### A look at Young's modulus, volume per atom and transverse speed of sound in crystals of three elements

The following table brings together 16 crystals of three elements, with Young's modulus, volume per atom and transverse speed of sound for each, as calculated with PET-OMat-S in the program UPET.

| crystal | Young's modulus (GPa) | volume per atom (Å³) | transverse speed of sound (km/s) |
|---|---|---|---|
| NiCu2Pt (C2/m) | 181.40 | 12.6 | 2.32 |
| TaNbC2 (R-3m) | 432.09 | 11.3 | 3.96 |
| NbWMo2 (C2/m) | 256.30 | 16.4 | 2.86 |
| Cr2CdSe4 (spinel) | 63.75 | 22.9 | 2.08 |
| Mn2SiGe (P2_1) | 224.71 | 12.5 | 3.72 |
| MgCuSb (half-Heusler) | 91.57 | 20.2 | 2.50 |
| Sc5In2N7 (I-4m2) | 122.53 | 15.1 | 3.24 |
| Hf3Nb2N5 (R-3m) | 317.30 | 11.4 | 3.26 |
| Zn2Re2O7 (Fd-3m) | 167.89 | 11.9 | 2.86 |
| Ti2RuSi2 (P4/mbm) | 237.57 | 14.7 | 4.05 |
| Ni2CN (P4/mmm) | 168.92 | 8.4 | 2.93 |
| K6MnCl8 (Fm-3m) | 22.31 | 32.9 | 2.14 |
| SnPb3S4 (Cmmm) | 68.35 | 26.5 | 1.98 |
| Zr4SiGe3 (Pmm2) | 123.78 | 21.4 | 2.84 |
| Al4BiSb3 (Cm) | 64.46 | 31.1 | 2.37 |
| CoNi2B3 (Cmcm) | 302.78 | 7.9 | 3.98 |

In most cases, the crystals with the larger volume per atom turn out to be the ones with the lower Young's modulus. The comparison between NbWMo2 and Zn2Re2O7 breaks the pattern. The volume per atom is 16.4 Å³ for NbWMo2 and 11.9 Å³ for Zn2Re2O7, but the Young's modulus of NbWMo2, 256.30 GPa, is higher than the 167.89 GPa found for Zn2Re2O7. The largest volume per atom in the table belongs to K6MnCl8, at 32.9 Å³, while CoNi2B3 sits at the other end with 7.9 Å³.